Shear modulus and bulk modulus computed for crystals that contain phosphorus

For 8 crystals that contain phosphorus, the shear modulus and bulk modulus were calculated with LDA in SIESTA and collected in the table below.

| crystal | shear modulus (GPa) | bulk modulus (GPa) |
|---|---|---|
| Zn2PI (P3m1) | 17.04 | 43 |
| In4Sb3P (P-43m) | 22.71 | 52 |
| CsCd4P3 (R-3m) | 26.47 | 57 |
| BaNiAgP2 (I-4m2) | 34.44 | 69 |
| MgCd2AsP (P3m1) | 25.73 | 70 |
| GaAlP2 (P3m1) | 49.31 | 87 |
| MgAgP (P-62m) | 30.17 | 97 |
| AgPO3 (R-3) | 61.12 | 174 |

No crystal in the table exceeded AgPO3 in shear modulus, which came to 61.12 GPa, and none fell below Zn2PI, at 17.04 GPa. The table showed a tendency for crystals of higher bulk modulus to have a higher shear modulus. Compared with CsCd4P3, MgCd2AsP had a higher bulk modulus, 70 GPa against 57 GPa, but a lower shear modulus, 25.73 GPa against 26.47 GPa, contrary to the tendency. Averaged over the 3 crystals that contain silver, the shear modulus was 41.91 GPa, and over the rest 28.25 GPa.